Below are 9 crystals with the hcp structure with their lattice parameter c and volume per atom. All values come from SevenNet-l3i5 calculations run in SevenNet 0.13.0.

| crystal | c (Å) | volume per atom (Å³) |
|---|---|---|
| Cd | 5.766 | 23.05 |
| Lu | 5.503 | 29.54 |
| Sc | 5.195 | 24.72 |
| Mg | 5.171 | 22.91 |
| Pt | 4.686 | 15.79 |
| Os | 4.342 | 14.35 |
| Ru | 4.307 | 13.94 |
| Co | 4.001 | 10.81 |
| Be | 3.614 | 7.94 |

The largest volume per atom in the table belongs to Lu (29.54 Å³), the smallest to Be (7.94 Å³). The volume per atom and the lattice parameter c tend to rise together: where the volume per atom is larger, the lattice parameter c is usually larger. Compare Lu and Cd: the volume per atom of Lu is larger (29.54 Å³ against 23.05 Å³), while its lattice parameter c of 5.503 Å is smaller than the 5.766 Å of Cd.